Below, 10 crystals of four elements are compared by their maximum zone-centre phonon frequency without LO shift and volume per atom, each calculated with PET-MAD-S 1.6 as implemented in UPET 0.3.1.

```
crystal              max. phonon at Γ, no LO shift (cm⁻¹)  volume per atom (Å³)
GeBi2Te3Se (Imm2)                                  170.11                 33.36
ZnHg2Te2Se (Imm2)                                  182.69                 30.96
LiLa2MgAg4 (P4/mmm)                                222.70                 23.49
GaInAsP (R3m)                                      318.88                 24.30
HfTiW2Mo2 (Imm2)                                   326.05                 17.50
ZrHf2TiSi4 (Pmm2)                                  375.57                 17.10
ReWMoS9 (P3m1)                                     503.56                 26.27
Al2GaAsN4 (I-42m)                                  660.89                 11.59
Nb2Si2CN (P4mm)                                    672.53                 11.59
YScBN3 (C2/m)                                     1210.43                 10.80
```

In this set the volume per atom and the maximum zone-centre phonon frequency without LO shift pull in opposite directions: where the volume per atom is larger, the maximum zone-centre phonon frequency without LO shift is mostly lower. ReWMoS9 does not fit this tendency: its volume per atom is larger than that of LiLa2MgAg4 (26.27 Å³ against 23.49 Å³), yet its maximum zone-centre phonon frequency without LO shift is higher (503.56 cm⁻¹ against 222.70 cm⁻¹). Among these crystals, GeBi2Te3Se has the largest volume per atom at 33.36 Å³, while YScBN3 has the smallest at 10.80 Å³.

These calculations cannot show whether all of the crystals here can be made, and a few of them exist only on paper so far.